For 8 point defects in crystals that contain oxygen, we calculated distance to the site's neighbours, gap between filled and empty levels and maximum atomic spin moment with rVV10 in the unnamed plane-wave code. The results are in the table.

```json
[
  {"crystal": "VClO", "crystal structure": "Pmmn", "defect": "12.5% Se, +1.5% biaxial strain in the (001) plane", "mean distance to neighbours (Å)": 2.364, "gap between filled and empty levels (eV)": 0.00, "max. spin moment of an atom (μB)": 1.5},
  {"crystal": "PbO", "crystal structure": "Pbcm", "defect": "In-doped, cell of 32 atoms", "mean distance to neighbours (Å)": 2.270, "gap between filled and empty levels (eV)": 0.40, "max. spin moment of an atom (μB)": 0.1},
  {"crystal": "CrO3", "crystal structure": "Ama2", "defect": "Cl-doped, cell of 32 atoms", "mean distance to neighbours (Å)": 2.269, "gap between filled and empty levels (eV)": 0.08, "max. spin moment of an atom (μB)": 0.2},
  {"crystal": "CuSiO3", "crystal structure": "Pmma", "defect": "Sb-doped, cell of 40 atoms", "mean distance to neighbours (Å)": 2.135, "gap between filled and empty levels (eV)": 0.00, "max. spin moment of an atom (μB)": 0.7},
  {"crystal": "HgO", "crystal structure": "Pnma", "defect": "Au-doped, cell of 32 atoms", "mean distance to neighbours (Å)": 2.071, "gap between filled and empty levels (eV)": 0.12, "max. spin moment of an atom (μB)": 0.3},
  {"crystal": "MoO3", "crystal structure": "P2_1/m", "defect": "Ag-doped, cell of 32 atoms", "mean distance to neighbours (Å)": 2.059, "gap between filled and empty levels (eV)": 0.08, "max. spin moment of an atom (μB)": 1.6},
  {"crystal": "MnFeH4O4", "crystal structure": "P2/m", "defect": "Al-doped, cell of 40 atoms", "mean distance to neighbours (Å)": 1.938, "gap between filled and empty levels (eV)": 0.00, "max. spin moment of an atom (μB)": 4.2},
  {"crystal": "PdN2O6", "crystal structure": "P2_1/c", "defect": "Ge-doped, cell of 36 atoms", "mean distance to neighbours (Å)": 1.730, "gap between filled and empty levels (eV)": 0.20, "max. spin moment of an atom (μB)": 0.4}
]
```

- In most cases, the crystal with the larger maximum atomic spin moment has the smaller gap between filled and empty levels.
- The trend fails for Ag-doped MoO3 and Sb-doped CuSiO3. Ag-doped MoO3 has the larger maximum atomic spin moment of the two, 1.6 μB against 0.7 μB. Still, its gap between filled and empty levels is larger, at 0.08 eV against 0.00 eV.
- Across the table, the maximum atomic spin moment ranges from 0.1 μB for In-doped PbO to 4.2 μB for Al-doped MnFeH4O4.